We report the effective hole mass, effective electron mass and volume per atom of 12 crystals that contain silver. Each value was calculated with r2SCAN, as implemented in VASP.

| crystal | structure | hole mass (mₑ) | electron mass (mₑ) | volume per atom (Å³) |
|---|---|---|---|---|
| Na7Ag2P3 | C2/m | 1.15 | 0.30 | 36.5 |
| CdCuAgI4 | I-4 | 0.75 | 0.27 | 35.7 |
| AgInTe2 | I-42d | 0.14 | 0.06 | 34.1 |
| Cs2AgAuBr2Cl4 | Fmmm | 0.32 | 0.30 | 31.3 |
| InAgTeS | I2_12_12_1 | 0.25 | 0.09 | 28.9 |
| AlAgSeS | Cc | 0.61 | 0.20 | 22.8 |
| BaAg2S2 | I4/mmm | 0.96 | 0.22 | 22.7 |
| CdAgAsS3 | Cc | 1.13 | 0.44 | 22.6 |
| CuAgSb2S4 | Pmn2_1 | 0.76 | 0.37 | 22.4 |
| LiAgCl2 | R-3m | 1.06 | 0.42 | 19.1 |
| NaAl2Ag3B2S8 | C2 | 1.37 | 0.26 | 18.9 |
| AgTcO4 | I4_1/a | 2.12 | 1.15 | 13.5 |

Of the crystals in the table, AgTcO4 has the largest effective electron mass (1.15 mₑ) and AgInTe2 the smallest effective electron mass (0.06 mₑ). Where the effective hole mass is larger, the effective electron mass is usually larger too. Compared with CuAgSb2S4, NaAl2Ag3B2S8 has a larger effective hole mass (1.37 mₑ against 0.76 mₑ) but a smaller effective electron mass (0.26 mₑ against 0.37 mₑ), contrary to the trend. The comparison of BaAg2S2 with Cs2AgAuBr2Cl4 gives another counterexample. Of the two, BaAg2S2 has the larger effective hole mass, 0.96 mₑ against 0.32 mₑ. Its effective electron mass, however, is smaller than that of Cs2AgAuBr2Cl4, 0.22 mₑ against 0.30 mₑ.